Calculated maximum gap near the Fermi level, defect formation energy and maximum shift of a host atom of point defects in crystals that contain manganese

This table lists the maximum gap near the Fermi level, defect formation energy and maximum shift of a host atom of 7 point defects in crystals that contain manganese, which I calculated with r2SCAN+rVV10 in the unnamed plane-wave code.

\begin{tabular}{lrrrrr}
\hline
crystal & crystal structure & defect & max. gap near the Fermi level (eV) & defect formation energy (eV) & max. shift of a host atom (Å) \\
\hline
MnNiHO3 & Cmc2\_1 & Li interstitial, cell of 25 atoms & 1.2 & -0.28 & 0.25 \\
Na6MnCl8 & Fm-3m & Na vacancy, cell of 29 atoms & 2.7 & 4.10 & 0.17 \\
MgMnTeO6 & P312 & O vacancy, cell of 26 atoms & 1.1 & 3.25 & 0.25 \\
MnO & R-3m & O vacancy, cell of 27 atoms & 1.3 & 1.13 & 0.07 \\
Mn2O3 & Ia-3 & Mn vacancy (site 1 of 2), cell of 39 atoms & 0.5 & -1.50 & 0.37 \\
Mn2Ga2S5 & P-3m1 & H interstitial, cell of 37 atoms & 0.3 & 1.14 & 0.62 \\
Y2Mn2O7 & Fd-3m & Y vacancy, cell of 43 atoms & 1.2 & 13.73 & 0.25 \\
\hline
\end{tabular}

On the whole, a larger maximum gap near the Fermi level goes with a smaller maximum shift of a host atom in this table. This does not hold for the Na vacancy in Na6MnCl8 and the O vacancy in MnO: the Na vacancy in Na6MnCl8 has the larger maximum gap near the Fermi level of the two, 2.7 eV against 1.3 eV, and still the larger maximum shift of a host atom, 0.17 Å against 0.07 Å. The maximum shift of a host atom is largest for the H interstitial in Mn2Ga2S5, at 0.62 Å, and smallest for the O vacancy in MnO, at 0.07 Å. The defects are neutral, and their energies are for atoms exchanged with the pure elements.